The table lists volume per atom, maximum zone-centre phonon frequency without LO shift and density for 13 crystals of two elements, calculated with PET-OMAD-S in UPET.

| crystal | volume per atom (Å³) | max. phonon at Γ, no LO shift (cm⁻¹) | density (g/cm³) |
|---|---|---|---|
| MgF2 (rutile) | 11.0 | 500.2 | 3.1 |
| Si3Ge (P-6m2) | 20.6 | 488.9 | 3.2 |
| Si5Sn (P-3m1) | 22.1 | 469.3 | 3.2 |
| ZrS2 (fluorite) | 19.6 | 257.2 | 4.4 |
| VRh8 (I4/mmm) | 13.3 | 254.5 | 12.1 |
| V3Pb (Pm-3n) | 15.2 | 230.3 | 9.8 |
| GeSn (zinc blende) | 28.5 | 227.1 | 5.6 |
| Ba2Si (Pnma) | 36.2 | 216.0 | 4.6 |
| AgRe2 (Fmmm) | 15.4 | 206.3 | 17.2 |
| AlIn3 (P4/mmm) | 23.4 | 196.3 | 6.6 |
| LuIn3 (Cu3Au type) | 23.2 | 135.7 | 9.3 |
| In5Hg (P-6m2) | 25.3 | 106.0 | 8.5 |
| LuTl3 (Cu3Au type) | 25.3 | 98.2 | 12.9 |

- Among these crystals, AgRe2 has the highest density, 17.2 g/cm³, and MgF2 has the lowest, 3.1 g/cm³.
- In most pairs of crystals, the one with the higher maximum zone-centre phonon frequency without LO shift has the lower density.
- The tendency does not hold for VRh8 and AlIn3. Although the maximum zone-centre phonon frequency without LO shift of VRh8 is higher (254.5 cm⁻¹ compared with 196.3 cm⁻¹), its density of 12.1 g/cm³ is higher than the 6.6 g/cm³ of AlIn3.
- Among the 3 crystals that contain silicon, the density averages 3.7 g/cm³. For the remaining crystals, the average is 8.9 g/cm³.